This table gathers calculated values of density and volume per atom for 11 crystals of space group I4/mcm. The calculations used optB88-vdW and were run in SIESTA 5.4.2.

```
crystal,density (g/cm³),volume per atom (Å³)
Zr2Ni,7.35,18.15
Na2In,2.81,31.71
In2Rh,8.86,20.78
In2Co,8.28,19.30
La3GaIn4,6.76,29.03
Na2Li,0.93,31.40
Na2Zn,2.45,25.20
InTe,5.86,34.32
In2Ir,11.24,20.78
La3In4Ge,6.82,28.87
Na2Au,5.33,25.22
```

The volume per atom ranges from 18.15 Å³ for Zr2Ni to 34.32 Å³ for InTe. The volume per atom and the density broadly move in opposite directions: where the volume per atom is larger, the density is mostly lower. The trend does not hold for La3GaIn4 and Na2Zn. Although La3GaIn4 has the larger volume per atom (29.03 Å³ versus 25.20 Å³), its density of 6.76 g/cm³ is higher than the 2.45 g/cm³ of Na2Zn. La3GaIn4 takes up more room per atom than Na2Zn, yet it is denser. The reason is the mean atomic mass, 118.2 u for La3GaIn4 against 37.1 u for Na2Zn.